The table below lists the mean nearest-neighbour distance and Fermi velocity of 9 crystals of space group P-3m1, as I calculated them with r2SCAN in VASP. The column with the mean atomic mass is taken from the formula, not from the calculations.

| crystal | mean atomic mass (u) | mean nearest-neighbour distance (Å) | mean Fermi velocity (×10⁵ m/s) |
|---|---|---|---|
| CrMoC2 | 43.0 | 2.10 | 3.0 |
| GaAuS2 | 82.7 | 2.56 | 3.5 |
| HfMoC2 | 74.6 | 2.26 | 3.9 |
| HfTiN2 | 63.6 | 2.21 | 4.2 |
| PdPtSe2 | 114.9 | 2.63 | 4.5 |
| CoAgSn2 | 101.1 | 2.62 | 5.8 |
| CoAuSn2 | 123.3 | 2.62 | 6.8 |
| W2Mo | 154.5 | 2.74 | 8.2 |
| Cu2Ag | 78.3 | 2.57 | 11.7 |

Crystals with a higher Fermi velocity mostly have a larger mean nearest-neighbour distance as well. I note Cu2Ag and PdPtSe2 as one departure from the rule. The Fermi velocity of Cu2Ag (11.7 ×10⁵ m/s) is higher than that of PdPtSe2 (4.5 ×10⁵ m/s), and still its mean nearest-neighbour distance, 2.57 Å, is smaller than 2.63 Å. Of the crystals listed, Cu2Ag has the highest Fermi velocity (11.7 ×10⁵ m/s) and CrMoC2 the lowest Fermi velocity (3.0 ×10⁵ m/s).